Below, 14 crystals that contain tin are compared by their density of states near the Fermi level and formation energy. Every entry is a calculated result, obtained with PBE in GPAW 26.7.0.

| crystal | structure | DOS within 0.2 eV of the Fermi level (states/eV per atom) | formation energy (eV/atom) |
|---|---|---|---|
| ZnCu2SnO4 | P-3m1 | 0.64 | -0.81 |
| Pd6SiGeSn | P-6 | 0.22 | -0.58 |
| PdSn | Pnma | 0.25 | -0.52 |
| InPd5Sn | R3m | 0.51 | -0.37 |
| Zn3Pt3Sn2 | Pmm2 | 0.34 | -0.29 |
| Au3Pd3Sn2 | R-3m | 0.42 | -0.25 |
| Cu2AuPdSn2 | I4mm | 0.33 | -0.18 |
| LuCdSn | half-Heusler | 0.66 | -0.13 |
| Ni2CuSn | F-43m | 0.58 | -0.05 |
| CuSn | NiAs type | 0.33 | -0.03 |
| Ge5Sn | I-4m2 | 0.06 | 0.03 |
| Sn5Sb | Cm | 0.51 | 0.04 |
| In2Sn5 | C2/m | 0.52 | 0.05 |
| Cu2PdSn | P-6m2 | 0.48 | 0.07 |

The formation energy and the density of states near the Fermi level appear to vary independently of each other within this set. The formation energy ranges from -0.81 eV/atom for ZnCu2SnO4 to 0.07 eV/atom for Cu2PdSn.

Such calculations do not establish that the crystals can be made. Some of them have been described only on paper.